Films with (010) faces that contain molybdenum, calculated mean nearest-neighbour distance and surface energy

Below are mean nearest-neighbour distance and surface energy of 10 films with (010) faces that contain molybdenum. All values were calculated in the unnamed code with r2SCAN.

```
crystal        crystal structure   film  mean nearest-neighbour distance (Å)  surface energy (J/m²)
NbWMo2(010)                 Cmm2  9.1 Å                                2.694                    3.0
W3Mo2(010)                  Fmmm  6.7 Å                                2.678                    3.4
TiMo(010)                   Cmmm  7.0 Å                                2.663                    2.4
TiNbMo2(010)                Imm2  8.9 Å                                2.625                    2.5
TaW3Mo(010)                 Fmm2  4.5 Å                                2.601                    3.2
Ta3WMo2(010)                Amm2  8.0 Å                                2.594                    3.5
MoAs2(010)                  C2/m  8.2 Å                                2.544                    1.5
W3MoSi8(010)                Cmmm  7.9 Å                                2.522                    2.6
Ba3MoO6(010)                C2/m  6.0 Å                                2.110                    0.6
TaV2MoC4(010)               C2/m  4.5 Å                                2.053                    3.2
```

The surface energy is highest for Ta3WMo2(010) (3.5 J/m²) and lowest for Ba3MoO6(010) (0.6 J/m²). Here the surface energy says little about the mean nearest-neighbour distance. For the 5 crystals that contain tungsten, the surface energy averages 3.1 J/m². The remaining crystals average 2.0 J/m².